**Calculated density, maximum zone-centre phonon frequency without LO shift and minimum optical phonon frequency of crystals of three elements**

The table lists the density, maximum zone-centre phonon frequency without LO shift and minimum optical phonon frequency of 17 crystals of three elements. All values were calculated with SevenNet-0+D3(BJ) in SevenNet.

```json
[
  {"crystal": "KCdSb (P4/nmm)", "density (g/cm³)": 4.8, "max. phonon at Γ, no LO shift (cm⁻¹)": 130.7, "min. optical phonon at Γ (cm⁻¹)": 34},
  {"crystal": "Sb4Te5Se (Cm)", "density (g/cm³)": 6.5, "max. phonon at Γ, no LO shift (cm⁻¹)": 169.4, "min. optical phonon at Γ (cm⁻¹)": 28},
  {"crystal": "GaInSb2 (P-4m2)", "density (g/cm³)": 5.6, "max. phonon at Γ, no LO shift (cm⁻¹)": 184.3, "min. optical phonon at Γ (cm⁻¹)": 51},
  {"crystal": "Sb4Se3S3 (Pmn2_1)", "density (g/cm³)": 5.5, "max. phonon at Γ, no LO shift (cm⁻¹)": 267.4, "min. optical phonon at Γ (cm⁻¹)": 19},
  {"crystal": "Ga3InSe4 (P3m1)", "density (g/cm³)": 5.1, "max. phonon at Γ, no LO shift (cm⁻¹)": 274.7, "min. optical phonon at Γ (cm⁻¹)": 18},
  {"crystal": "GaAlSb2 (P-4m2)", "density (g/cm³)": 4.9, "max. phonon at Γ, no LO shift (cm⁻¹)": 309.6, "min. optical phonon at Γ (cm⁻¹)": 68},
  {"crystal": "Hf3Se2S4 (P-3m1)", "density (g/cm³)": 6.8, "max. phonon at Γ, no LO shift (cm⁻¹)": 331.1, "min. optical phonon at Γ (cm⁻¹)": 22},
  {"crystal": "NaNbS3 (R3c)", "density (g/cm³)": 3.3, "max. phonon at Γ, no LO shift (cm⁻¹)": 467.1, "min. optical phonon at Γ (cm⁻¹)": 71},
  {"crystal": "ZnSnO2 (Imma)", "density (g/cm³)": 5.6, "max. phonon at Γ, no LO shift (cm⁻¹)": 500.6, "min. optical phonon at Γ (cm⁻¹)": 43},
  {"crystal": "ScInN2 (R-3m)", "density (g/cm³)": 6.6, "max. phonon at Γ, no LO shift (cm⁻¹)": 559.0, "min. optical phonon at Γ (cm⁻¹)": 150},
  {"crystal": "Sc2AlN3 (I4/mmm)", "density (g/cm³)": 4.3, "max. phonon at Γ, no LO shift (cm⁻¹)": 717.9, "min. optical phonon at Γ (cm⁻¹)": -99},
  {"crystal": "GePbO4 (Pmn2_1)", "density (g/cm³)": 8.0, "max. phonon at Γ, no LO shift (cm⁻¹)": 720.1, "min. optical phonon at Γ (cm⁻¹)": 69},
  {"crystal": "GdAlO3 (P3m1)", "density (g/cm³)": 6.5, "max. phonon at Γ, no LO shift (cm⁻¹)": 725.2, "min. optical phonon at Γ (cm⁻¹)": 131},
  {"crystal": "YAlO3 (P3m1)", "density (g/cm³)": 4.7, "max. phonon at Γ, no LO shift (cm⁻¹)": 725.4, "min. optical phonon at Γ (cm⁻¹)": 142},
  {"crystal": "LiTaO3 (R-3)", "density (g/cm³)": 7.0, "max. phonon at Γ, no LO shift (cm⁻¹)": 761.9, "min. optical phonon at Γ (cm⁻¹)": 102},
  {"crystal": "AlInO3 (I4/mcm)", "density (g/cm³)": 6.2, "max. phonon at Γ, no LO shift (cm⁻¹)": 887.9, "min. optical phonon at Γ (cm⁻¹)": -257},
  {"crystal": "Li2V4O11 (C2/m)", "density (g/cm³)": 3.4, "max. phonon at Γ, no LO shift (cm⁻¹)": 1023.3, "min. optical phonon at Γ (cm⁻¹)": 33}
]
```

No clear trend links the minimum optical phonon frequency to the maximum zone-centre phonon frequency without LO shift here. The maximum zone-centre phonon frequency without LO shift hardly separates Sc2AlN3 (717.9 cm⁻¹) from GdAlO3 (725.2 cm⁻¹). The minimum optical phonon frequency does, at -99 cm⁻¹ and 131 cm⁻¹. Of all entries, ScInN2 shows the highest minimum optical phonon frequency, 150 cm⁻¹. At the other end is AlInO3, with -257 cm⁻¹. Negative entries in the table are imaginary frequencies. Such a mode shows that the structure is not stable as given.